Crystals of space group P-1 and their volume per atom and density

What follows is a table of 14 crystals of space group P-1 with their volume per atom and density. None of the values is measured. All were calculated at the PET-MAD-S 1.6 level using UPET.

<table>
<tr><th>crystal</th><th>volume per atom (Å³)</th><th>density (g/cm³)</th></tr>
<tr><td>NaNbH3O</td><td>11.486</td><td>3.25</td></tr>
<tr><td>Ta2NbWO8</td><td>11.578</td><td>9.16</td></tr>
<tr><td>AlCuPt2F12</td><td>12.069</td><td>6.09</td></tr>
<tr><td>TaVCdO6</td><td>12.541</td><td>6.48</td></tr>
<tr><td>LiGaMo2O8</td><td>12.952</td><td>4.24</td></tr>
<tr><td>V2O5</td><td>13.175</td><td>3.27</td></tr>
<tr><td>AlCu</td><td>13.684</td><td>5.49</td></tr>
<tr><td>RbKAs2F12</td><td>14.370</td><td>3.63</td></tr>
<tr><td>Zr3HfSi8</td><td>16.573</td><td>5.65</td></tr>
<tr><td>TaNbMo2As4</td><td>17.132</td><td>9.27</td></tr>
<tr><td>YW6P4Cl4</td><td>19.190</td><td>8.41</td></tr>
<tr><td>TiWMoSnS8</td><td>20.505</td><td>4.74</td></tr>
<tr><td>TaVSe5</td><td>22.062</td><td>6.74</td></tr>
<tr><td>RbCdGeAs2</td><td>27.995</td><td>4.99</td></tr>
</table>

Of all the crystals listed, RbCdGeAs2 has the largest volume per atom (27.995 Å³) and NaNbH3O the smallest (11.486 Å³). In this set, the density does not follow the volume per atom in any recognisable way. Mean atomic mass divided by volume per atom gives the density. Expressed in u and Å³, this quotient must be multiplied by 1.6605 to give g/cm³. Grouping by whether they contain oxygen, we find a mean volume per atom of 12.346 Å³ for the 5 that do and 18.176 Å³ for those that do not. NaNbH3O and Ta2NbWO8 have nearly the same volume per atom, 11.486 Å³ and 11.578 Å³, yet their densities differ clearly: 3.25 g/cm³ against 9.16 g/cm³.